Density of states near the Fermi level, volume per atom and minimum optical phonon frequency for crystals that contain tungsten

I ran rev-vdW-DF2 calculations in VASP for 6 crystals that contain tungsten, and the table gives the resulting density of states near the Fermi level, volume per atom and minimum optical phonon frequency.

| crystal | structure | DOS within 0.2 eV of the Fermi level (states/eV per atom) | volume per atom (Å³) | min. optical phonon at Γ (cm⁻¹) |
|---|---|---|---|---|
| WSnSe4 | P-6m2 | 0.3 | 23.1 | 21 |
| NbWSe2S2 | P3m1 | 0.5 | 20.0 | 24 |
| WSeS | P6_3mc | 0.3 | 19.2 | 25 |
| WAs2 | I4/mmm | 0.7 | 18.3 | 120 |
| VWS4 | P-6m2 | 0.3 | 17.5 | 32 |
| WGeO4 | P4/mmm | 0.5 | 9.8 | 82 |

The volume per atom and the minimum optical phonon frequency broadly move in opposite directions. Crystals with a larger volume per atom mostly have a lower minimum optical phonon frequency. One departure from the trend: WAs2 has a larger volume per atom than VWS4 (18.3 Å³ versus 17.5 Å³), while its minimum optical phonon frequency is higher (120 cm⁻¹ versus 32 cm⁻¹). The highest minimum optical phonon frequency in the table belongs to WAs2 (120 cm⁻¹), and the lowest to WSnSe4 (21 cm⁻¹).